# Crystals of space group Immm: band gap and Poisson's ratio

We run PBEsol calculations in Quantum ESPRESSO on 8 crystals of space group Immm and collect their band gap and Poisson's ratio in the table below. Compared with measurement, PBEsol usually gives smaller band gaps.

| crystal | band gap (eV) | Poisson's ratio |
|---|---|---|
| Cu2Pt | 0.000 | 0.364 |
| NiCu2 | 0.000 | 0.332 |
| Sn3PbO8 | 0.184 | 0.316 |
| Ge3PbO8 | 0.452 | 0.313 |
| Y2InN3 | 1.199 | 0.258 |
| Ba5Se4S | 1.839 | 0.263 |
| Si3PbO8 | 2.014 | 0.285 |
| Na2LiF3 | 6.564 | 0.247 |

When the Poisson's ratio goes up, the band gap mostly goes down. Compare Si3PbO8 with Y2InN3. With 0.285 against 0.258, Si3PbO8 has the higher Poisson's ratio, yet its band gap of 2.014 eV comes out larger than the 1.199 eV we find for Y2InN3.

In the series Si3PbO8 0.285, Ge3PbO8 0.313, Sn3PbO8 0.316, one element moves down its group, and the Poisson's ratio climbs at every step. Cu2Pt has the highest Poisson's ratio in the table, 0.364, and Na2LiF3 has the lowest, 0.247.